For 10 crystals of three elements, I calculated the density, volume per atom and density of states near the Fermi level with PBEsol in VASP, and the results are in the table below. As for the mean atomic mass, that is taken from the formula rather than calculated.

```
crystal    structure  density (g/cm³)  mean atomic mass (u)  volume per atom (Å³)  DOS within 0.2 eV of the Fermi level (states/eV per atom)
Ta2NbN3           Cm            12.91                    83                  10.7                                                        0.1
Zr2Al3Ga3      I-4m2             5.85                    59                  16.8                                                        0.3
TiIrSi4         Amm2             7.17                    59                  13.6                                                        0.5
In3CoNi2        Cmmm             8.62                    87                  16.7                                                        0.6
NbVMo2          P2/m             9.15                    84                  15.2                                                        0.7
TiAlIr4        F-43m            14.95                   141                  15.6                                                        0.8
Fe3Ni3Pt2       P4mm            12.63                    92                  12.1                                                        0.9
Fe3RhN         Pm-3m             8.78                    57                  10.8                                                        1.1
La6AlSb       P4/mmm             6.92                   123                  29.5                                                        1.3
Nd2NiSi3       P-6m2             6.30                    72                  18.9                                                        2.0
```

Of all the crystals here, La6AlSb has the largest volume per atom (29.5 Å³) and Ta2NbN3 the smallest (10.7 Å³). Broadly speaking, a crystal with a larger volume per atom has a lower density, but the pattern is not strict. TiAlIr4 and Fe3RhN go the other way. The volume per atom is 15.6 Å³ for TiAlIr4 and 10.8 Å³ for Fe3RhN, so larger for TiAlIr4, but the density of TiAlIr4 is higher, 14.95 g/cm³ against 8.78 g/cm³. It may look odd that TiAlIr4 is denser than Fe3RhN when its volume per atom is larger. Its atoms are simply heavier, with a mean mass of 141 u against 57 u, and density is that mass divided by the volume per atom.